### Calculated defect formation energy and maximum shift of a host atom of point defects in crystals that contain gallium

For 15 point defects in crystals that contain gallium, the table reports the defect formation energy and maximum shift of a host atom as calculated with PBEsol in VASP.

| crystal | crystal structure | defect | defect formation energy (eV) | max. shift of a host atom (Å) |
|---|---|---|---|---|
| Sc2AlGa2N5 | R-3m | Sc-on-Al antisite, cell of 40 atoms | -1.093 | 0.073 |
| Ga2PN | P3m1 | N-on-P antisite (site 2 of 3), cell of 36 atoms | -0.779 | 0.380 |
| GaInAs2 | R3m | As-on-In antisite, cell of 28 atoms | 1.501 | 0.087 |
| AlGaSbP | Pmm2 | Sb-on-Ga antisite, cell of 32 atoms | 1.619 | 0.444 |
| GaAlN2 | P3m1 | Ga-on-Al antisite, −2% biaxial strain in the (0001) plane, cell of 36 atoms | 1.815 | 0.055 |
| GaInSbP | Pmm2 | Ga vacancy, cell of 31 atoms | 2.137 | 0.566 |
| Ga2In2As3P | R3m | As interstitial, cell of 33 atoms | 2.567 | 1.412 |
| AlGa5Sb6 | P3m1 | Sb vacancy (site 5 of 6), cell of 35 atoms | 2.825 | 0.829 |
| Al2Ga3InP6 | Pmm2 | P vacancy (site 3 of 4), cell of 23 atoms | 3.511 | 0.353 |
| Sc2AlGaO6 | R3 | Al interstitial, cell of 41 atoms | 3.694 | 0.833 |
| Ga4InN5 | I-4 | N vacancy (next to 4 Ga), cell of 29 atoms | 3.712 | 0.014 |
| GaAlP2 | P3m1 | Al vacancy (site 2 of 3), cell of 35 atoms | 4.905 | 0.216 |
| Li3AlGa2O6 | C2/m | Ga-on-Li antisite (site 2 of 2), cell of 36 atoms | 5.428 | 0.122 |
| MgAlGaO4 | Imma | O vacancy (next to 1 Al, 2 Ga and 1 Mg), cell of 27 atoms | 5.712 | 0.139 |
| AlGa5N6 | Cm | Cu interstitial, cell of 37 atoms | 5.849 | 0.143 |

Knowing the maximum shift of a host atom of a crystal here says little about its defect formation energy. The 5 crystals that contain nitrogen have a mean maximum shift of a host atom of 0.133 Å, the others a mean of 0.500 Å. At 1.412 Å, the maximum shift of a host atom of the As interstitial in Ga2In2As3P is the largest in the table. The smallest maximum shift of a host atom belongs to the N vacancy in Ga4InN5, with 0.014 Å.